## Table of bulk modulus and longitudinal speed of sound for crystals that contain selenium

Listed below are 9 crystals that contain selenium and their bulk modulus and longitudinal speed of sound, each computed in MACE with MACE-MPA-0.

```
crystal               bulk modulus (GPa)  longitudinal speed of sound (km/s)
ZnCd5Se4S2 (R3)                    44.80                               3.611
MgCu2SiSe3S (Cm)                   62.03                               4.602
ZnCdSeO (I2_12_12_1)               71.87                               4.139
VTl3Se3S (R3m)                     23.69                               2.324
Cd3SeS2 (P-3m1)                    65.52                               4.120
Pb2SeS (R-3m)                      46.28                               3.173
Cd6TeSe4S (Cm)                     39.69                               3.333
MgHgTeSe (R3m)                     37.20                               3.164
Ca4SeO3 (Pm-3m)                    85.79                               6.914
```

In general, the longitudinal speed of sound is higher where the bulk modulus is higher. A counterexample is ZnCdSeO, whose bulk modulus (71.87 GPa) is higher than that of MgCu2SiSe3S (62.03 GPa) but whose longitudinal speed of sound (4.139 km/s) is lower than the value for MgCu2SiSe3S (4.602 km/s). The mean bulk modulus is 47.00 GPa among the 6 crystals that contain sulfur and 64.95 GPa among those that do not. Of the crystals listed, Ca4SeO3 has the highest bulk modulus, 85.79 GPa, and VTl3Se3S has the lowest bulk modulus, 23.69 GPa.